# Electron affinity, ionisation energy and band gap of films with (11-20) faces

We calculated the electron affinity, ionisation energy and band gap of 10 films with (11-20) faces with PBEsol, using CP2K. The results are shown in the table below. The atomic positions and cell shapes come from an earlier relaxation with r2SCAN.

\begin{tabular}{lrrrrr}
\hline
crystal & crystal structure & film & electron affinity (eV) & ionisation energy (eV) & band gap (eV) \\
\hline
RbSrCO3F(11-20) & P-6m2 & 5.3 Å & 1.54 & 5.07 & 3.53 \\
LaAlO3(11-20) & R-3c & 5.4 Å & 2.06 & 5.75 & 3.69 \\
KLuS2(11-20) & R-3m & 4.0 Å & 2.41 & 5.29 & 2.88 \\
HfSiC2(11-20) & R3m & 8.3 Å & 3.06 & 3.80 & 0.74 \\
LiBC(11-20) & P6\_3/mmc & 6.9 Å & 3.61 & 4.63 & 1.03 \\
GaInAs2(11-20) & P3m1 & 4.1 Å & 3.72 & 5.47 & 1.75 \\
LiNbO3(11-20) & R3c & 10.3 Å & 3.94 & 7.11 & 3.17 \\
Al2PN(11-20) & R3m & 8.7 Å & 4.43 & 5.11 & 0.68 \\
Al2SbAs(11-20) & P3m1 & 6.3 Å & 4.46 & 5.06 & 0.59 \\
AlGa4Sb2As3(11-20) & R3m & 6.2 Å & 4.67 & 4.83 & 0.16 \\
\hline
\end{tabular}

As a rule, crystals with a larger band gap have a smaller electron affinity, though the rule does not hold in every case. LiNbO3(11-20) does not follow this pattern. Its band gap of 3.17 eV is larger than the 0.74 eV of HfSiC2(11-20), yet its electron affinity, 3.94 eV, is larger than that of HfSiC2(11-20) (3.06 eV). If we pick out the 3 crystals that contain oxygen, their mean band gap comes to 3.46 eV. The others have a mean band gap of 1.12 eV. The band gap spans a range from 0.16 eV for AlGa4Sb2As3(11-20) up to 3.69 eV for LaAlO3(11-20). These are the smallest and largest values in the table.